Results on minimum direct gaps for crystals that contain lanthanum

So far, 13 crystals that contain lanthanum have been calculated with HSE06@PBE in GPAW, and their minimum direct gaps are listed in the table. Before these calculations, all structures were relaxed with PBEsol. As for the mean atomic mass, it is given by the formula rather than computed.

```
crystal,minimum direct gap (eV),mean atomic mass (u)
CsLaMoO5 (P4/nmm),5.0,56
La2Zr2O7 (Fd-3m),5.7,52
SrLa2SnO6 (P2_1/c),3.5,58
LiLaTe2O8 (I-4),4.0,44
LaTaO4 (Cmc2_1),5.4,64
Cs2NaLaCl6 (Fm-3m),6.7,64
KLaHf2O6 (Pmm2),5.8,63
LaAlPbO4 (I4mm),3.3,62
LaY5Ta2O14 (C2/m),5.4,53
CsLaS2 (R-3m),3.5,84
La2SO6 (C2/c),7.9,45
LaYTa2O8 (C2),6.0,60
CsLaO2 (P6_3/mmc),4.4,76
```

As far as this table goes, knowing the minimum direct gap says little about the mean atomic mass. At 7.9 eV, the minimum direct gap of La2SO6 is the largest in the set, while LaAlPbO4 comes lowest with 3.3 eV.